# Point defects in crystals that contain cadmium: maximum atomic spin moment and gap between filled and empty levels

Here we collect calculated maximum atomic spin moment and gap between filled and empty levels for 7 point defects in crystals that contain cadmium. The calculations used r2SCAN and were run in the unnamed code.

```
crystal      crystal structure                                    defect  max. spin moment of an atom (μB)  gap between filled and empty levels (eV)
CdTe                    P3_121                Mn-doped, cell of 24 atoms                               4.6                                      0.57
CdSbS2Br                  C2/m                                    25% Se                               0.6                                      0.56
ScInCdO4                   R3m              Cd vacancy, cell of 48 atoms                               0.5                                      0.11
CdSe                  wurtzite  far pair of Sn dopants, cell of 36 atoms                               0.5                                      0.03
Zn5Cd2Se2S5                R3m                Sb-doped, cell of 42 atoms                               0.3                                      0.00
Cd5HgSeS5                 P31m                                  6.67% As                               0.2                                      0.00
Cd3TeSe2                Cmc2_1                Sb-doped, cell of 36 atoms                               0.2                                      0.00
```

The maximum atomic spin moment and the gap between filled and empty levels tend to go together in this table: a larger maximum atomic spin moment usually comes with a larger gap between filled and empty levels. The mean gap between filled and empty levels is 0.01 eV for the 4 crystals that contain selenium and 0.41 eV for all others.